**Calculated volume per atom and lattice parameter b of crystals of space group Pm that contain carbon**

For 7 crystals of space group Pm that contain carbon, the table gives the volume per atom and lattice parameter b. These are calculated values, obtained with PBE in the unnamed plane-wave code. Note that the mean atomic mass comes from the formula alone, not from the calculations.

| crystal | mean atomic mass (u) | volume per atom (Å³) | b (Å) |
|---|---|---|---|
| Si8GeC7 | 23.8 | 11.5 | 3.15 |
| Si7C | 26.1 | 17.5 | 3.64 |
| HfSi5C6 | 32.6 | 11.4 | 3.17 |
| Si4GeSnC2 | 41.0 | 17.0 | 3.64 |
| NbCr2RuCN | 54.0 | 11.2 | 3.08 |
| ZrHfCN | 73.9 | 12.4 | 3.28 |
| Ta2WCN2 | 97.6 | 11.4 | 2.90 |

Averaged over the 4 crystals that contain silicon, the lattice parameter b is 3.40 Å. For the rest of the table it is 3.09 Å. Crystals with a larger volume per atom mostly have a larger lattice parameter b as well, though the trend is not strict. The trend does not hold for Si8GeC7 and HfSi5C6. With 11.5 Å³ against 11.4 Å³, Si8GeC7 has the larger volume per atom, and still its lattice parameter b, at 3.15 Å, is smaller than that of HfSi5C6, at 3.17 Å.